### Table of maximum gap near the Fermi level and maximum atomic spin moment for point defects in crystals that contain oxygen

For 11 point defects in crystals that contain oxygen, I calculated the maximum gap near the Fermi level and maximum atomic spin moment with r2SCAN in VASP. The results are in the table below. For the structures themselves, I relied on an earlier relaxation with PBE.

\begin{tabular}{lrrrr}
\hline
crystal & crystal structure & defect & max. gap near the Fermi level (eV) & max. spin moment of an atom (μB) \\
\hline
MgNiO2 & R-3m & Ni vacancy, cell of 27 atoms & 2.1 & 1.464 \\
Si3GeSn4O16 & Imm2 & Sn vacancy (site 3 of 4), cell of 23 atoms & 1.7 & 0.525 \\
LiNbMnO4 & P4\_322 & Li vacancy, cell of 27 atoms & 1.8 & 4.362 \\
ZnGeO3 & R-3 & 25\% Cr & 2.0 & 2.205 \\
CaV2O6 & C2/m & 25\% Mo & 2.6 & 0.395 \\
Zr3Hf2O10 & I4/mmm & 10\% N & 2.4 & 0.467 \\
Zr3GeO8 & I-42m & Zr vacancy (8-fold site), cell of 23 atoms & 4.0 & 0.551 \\
Mg3Zn2O5 & C2/m & Zn vacancy, cell of 29 atoms & 3.3 & 0.238 \\
K2BiSbO6 & R3 & Ge-doped, cell of 40 atoms & 1.6 & 0.147 \\
CdAl2O4 & spinel & Cu-doped, cell of 28 atoms & 2.2 & 0.699 \\
Na2WO4 & spinel & V-doped, cell of 28 atoms & 3.8 & 0.243 \\
\hline
\end{tabular}

The maximum gap near the Fermi level is largest for the Zr vacancy in Zr3GeO8 and smallest for Ge-doped K2BiSbO6, at 4.0 eV and 1.6 eV. I see no clear relation between the maximum atomic spin moment and the maximum gap near the Fermi level in this table.